## Density of states near the Fermi level and work function across films that contain tin

Below are density of states near the Fermi level and work function of 12 films that contain tin. None of the values is measured. They were computed in SIESTA 5.4.2 with WC.

\begin{tabular}{lrrrr}
\hline
crystal & crystal structure & film & DOS within 0.2 eV of the Fermi level (states/eV per atom) & work function (eV) \\
\hline
Cs2BaZn6Sn6(100) & – & 7 Å, Cs at the surface & 0.522 & 3.4 \\
PtSn2(111) & fluorite & 7.4 Å & 0.514 & 4.2 \\
Nb3Si3SnAs2(100) & – & 10 Å, Sn at the surface & 0.508 & 4.2 \\
Rb2BaZn6Sn6(100) & – & 7 Å, Rb at the surface & 0.495 & 3.6 \\
BaNa2Zn6Sn6(100) & – & 7 Å, Na at the surface & 0.454 & 4.1 \\
CuAuSn2(10-10) & P-3m1 & 14.7 Å & 0.452 & 4.2 \\
BaZn2Sn2(100) & – & 7 Å, Ba at the surface & 0.408 & 3.6 \\
Cu3Sn(100) & Pmmn & 6.4 Å & 0.380 & 4.6 \\
ZnSnTeC(11-20) & R3m & 5.7 Å & 0.377 & 4.5 \\
Si3Sn3Se2O10(010) & – & 10 Å, Se at the surface & 0.166 & 5.4 \\
Cu2SnTe3(010) & Imm2 & 19.3 Å & 0.127 & 4.5 \\
Si3Sn3S2O10(010) & – & 10 Å, S at the surface & 0.093 & 5.5 \\
\hline
\end{tabular}

Sorting by density of states near the Fermi level roughly reverses the order by work function. The crystals with a higher density of states near the Fermi level mostly show a smaller work function. Compare PtSn2(111) with BaZn2Sn2(100). The density of states near the Fermi level of PtSn2(111) is higher, at 0.514 states/eV per atom against 0.408 states/eV per atom. The work function of PtSn2(111) is larger, at 4.2 eV against 3.6 eV. This breaks the trend. For density of states near the Fermi level, Cs2BaZn6Sn6(100) leads with 0.522 states/eV per atom. Si3Sn3S2O10(010) comes last with 0.093 states/eV per atom.